What you see in the table are the densities of states near the Fermi level of 8 crystals with the rock-salt structure, calculated with MS2 using GPAW 26.7.0. Before any of this, the structures had already been relaxed with r2SCAN. Unlike the other columns, the mean atomic mass is fixed by the formula alone.

```
crystal  DOS within 0.2 eV of the Fermi level (states/eV per atom)  mean atomic mass (u)
HgTe                                                          0.58                   164
NbC                                                           0.36                    52
InAs                                                          0.56                    95
SnC                                                           0.40                    65
InN                                                           0.02                    64
TaC                                                           0.31                    96
TiC                                                           0.13                    30
CdTe                                                          0.40                   120
```

If you sort by mean atomic mass, the density of states near the Fermi level tends to climb along with it. It is a tendency, not a strict rule. One pair that breaks the pattern is TaC and SnC. The mean atomic mass of TaC is 96 u and that of SnC is 65 u, yet the density of states near the Fermi level of TaC, 0.31 states/eV per atom, is lower than the 0.40 states/eV per atom of SnC. The density of states near the Fermi level spans from 0.02 states/eV per atom for InN up to 0.58 states/eV per atom for HgTe. Take SnC and InN, with mean atomic mass values of 65 u and 64 u. Those are nearly the same, but the density of states near the Fermi level comes out as 0.40 states/eV per atom for SnC and 0.02 states/eV per atom for InN.